# Calculated minimum direct gap, ionisation energy and electron affinity for films that contain lithium

The table below lists the minimum direct gap, ionisation energy and electron affinity of 6 films that contain lithium, all calculated with LDA in Quantum ESPRESSO. The crystal structures were relaxed beforehand with PBE.

```
crystal        crystal structure                    film  minimum direct gap (eV)  ionisation energy (eV)  electron affinity (eV)
Li2CO3(001)                 C2/c                   5.8 Å                    5.158                   6.286                     1.3
LiBeAs(100)               P4/nmm                   7.5 Å                    1.503                   4.350                     3.1
LiNbO3(11-20)                R3c                  10.4 Å                    3.094                   6.993                     3.9
Li4SeS(11-20)               R-3m                   8.3 Å                    3.145                   5.469                     2.3
LiCl(10-10)             wurtzite                   3.4 Å                    5.948                   7.821                     1.9
LiBC5(010)                     –  12 Å, C at the surface                    1.123                   5.457                     5.2
```

Of all the crystals listed, LiCl(10-10) has the largest minimum direct gap (5.948 eV) and LiBC5(010) the smallest (1.123 eV). As a rule, though not a strict one, the crystals with a larger electron affinity are those with a smaller minimum direct gap. LiNbO3(11-20) does not fit this tendency: its electron affinity is larger than that of LiBeAs(100) (3.9 eV against 3.1 eV), yet its minimum direct gap is larger (3.094 eV against 1.503 eV).